Crystals with the zinc-blende structure compared by band gaps

The table lists the band gaps of 9 crystals with the zinc-blende structure, calculated with revTPSS in VASP. We take the crystal structures from an earlier relaxation with PBEsol. The mean atomic mass does not come from the calculations. It follows from the formula.

| crystal | mean atomic mass (u) | band gap (eV) |
|---|---|---|
| SiSn | 73.4 | 0.546 |
| InN | 64.4 | 0.000 |
| GaAs | 72.3 | 0.565 |
| CdTe | 120.0 | 1.004 |
| SiGe | 50.4 | 0.509 |
| InSb | 118.3 | 0.000 |
| ZnTe | 96.5 | 1.542 |
| TeSe | 103.3 | 0.000 |
| SiC | 20.0 | 1.197 |

Sorting by the mean atomic mass leaves the band gap without any clear pattern.